### Computed volume per atom, Fermi velocity and formation energy of crystals of two elements

The following table reports calculated values of the volume per atom, Fermi velocity and formation energy for 11 crystals of two elements, obtained at the PBE+D3(BJ) level in CP2K.

| crystal | volume per atom (Å³) | mean Fermi velocity (×10⁵ m/s) | formation energy (eV/atom) |
|---|---|---|---|
| SrSi2 (P6/mmm) | 21.784 | 6.05 | -0.3079 |
| BiS3 (R3m) | 24.131 | 3.96 | 0.0634 |
| Li3Ag (I4/mmm) | 15.372 | 8.09 | -0.1558 |
| SnP (I4mm) | 22.220 | 13.37 | -0.0614 |
| CuCl2 (fluorite) | 19.095 | 1.63 | -0.1550 |
| NaIn (Fd-3m) | 24.235 | 7.41 | -0.1891 |
| CaO3 (Pmm2) | 10.989 | 6.04 | -1.0020 |
| BiSb (NiAs type) | 32.203 | 6.83 | 0.0828 |
| CuCl2 (CdI2 type) | 19.918 | 1.20 | -0.5979 |
| InCd2 (I4/mmm) | 23.628 | 12.24 | 0.0520 |
| MgAg (CsCl type) | 17.776 | 13.53 | -0.2317 |

At one end of the range of volumes per atom stands BiSb with 32.203 Å³, at the other CaO3 with 10.989 Å³. The data suggest that the formation energy is generally higher in crystals whose volume per atom is larger. One departure from the trend concerns SrSi2 and Li3Ag. Although the volume per atom of SrSi2 is larger, at 21.784 Å³ compared with 15.372 Å³, its formation energy is lower, -0.3079 eV/atom against -0.1558 eV/atom. A further exception is found in NaIn and SnP: NaIn has the larger volume per atom (24.235 Å³ against 22.220 Å³), yet its formation energy of -0.1891 eV/atom is lower than the -0.0614 eV/atom of SnP.